Table of band gap and electron affinity for films that contain niobium

Listed here are 6 films that contain niobium together with their band gap and electron affinity. All values were obtained from r2SCAN+rVV10 calculations carried out in the unnamed plane-wave code.

| crystal | crystal structure | film | band gap (eV) | electron affinity (eV) |
|---|---|---|---|---|
| LiNbO3(0001) | R-3 | 9.5 Å | 4.50 | 2.532 |
| NbAlO4(010) | Pbcn | 16.9 Å | 3.12 | 4.004 |
| Ba2YNbO6(110) | Fm-3m | 9.0 Å | 2.62 | 2.900 |
| NbVO5(010) | Cm | 3.7 Å | 2.61 | 4.529 |
| Nb2O5(010) | Pmmn | 6.4 Å | 2.31 | 3.776 |
| NbNiO4(001) | P2/c | 9.9 Å | 0.57 | 7.000 |

As a rule, though with some exceptions, the band gap is smaller for crystals whose electron affinity is larger. The tendency does not hold for NbAlO4(010) and Ba2YNbO6(110): NbAlO4(010) has the larger electron affinity of the two, 4.004 eV against 2.900 eV, but its band gap, 3.12 eV, is larger than that of Ba2YNbO6(110), 2.62 eV. Of the crystals listed, NbNiO4(001) has the largest electron affinity, at 7.000 eV, and LiNbO3(0001) has the smallest, at 2.532 eV.